The table lists density of states near the Fermi level and change in volume per atom for 6 aluminium-doped crystals. All values were calculated with r2SCAN in the unnamed code.

| crystal | crystal structure | defect | DOS within 0.4 eV of the Fermi level (states/eV per atom) | change in volume (%) |
|---|---|---|---|---|
| ScAgGe | P-62m | Al-doped, cell of 54 atoms | 0.229 | 0.1 |
| In2Ni3S2 | R-3m | Al-doped, cell of 28 atoms | 0.417 | −1.5 |
| TiTa2Si2 | P4/mbm | Al-doped, cell of 30 atoms | 0.287 | 0.6 |
| MoN | P6_3mc | Al-doped, cell of 32 atoms | 0.408 | −0.6 |
| GeSn2Te4 | P-1 | Al-doped, cell of 35 atoms | 0.345 | −0.6 |
| Ge3Sn5 | P-43m | Al-doped, cell of 32 atoms | 0.101 | 0.2 |

Where the density of states near the Fermi level is higher, the change in volume per atom is usually smaller. The tendency fails for Al-doped TiTa2Si2 and Al-doped ScAgGe. The density of states near the Fermi level is 0.287 states/eV per atom for Al-doped TiTa2Si2 and 0.229 states/eV per atom for Al-doped ScAgGe. The change in volume per atom is 0.6 % for Al-doped TiTa2Si2 and 0.1 % for Al-doped ScAgGe, so that of Al-doped TiTa2Si2 is larger. The mean density of states near the Fermi level is 0.225 states/eV per atom for crystals that contain germanium. There are 3 of them. The remaining crystals average 0.371 states/eV per atom. At 0.417 states/eV per atom, Al-doped In2Ni3S2 has the highest density of states near the Fermi level in the table. At the other end stands Al-doped Ge3Sn5, with 0.101 states/eV per atom.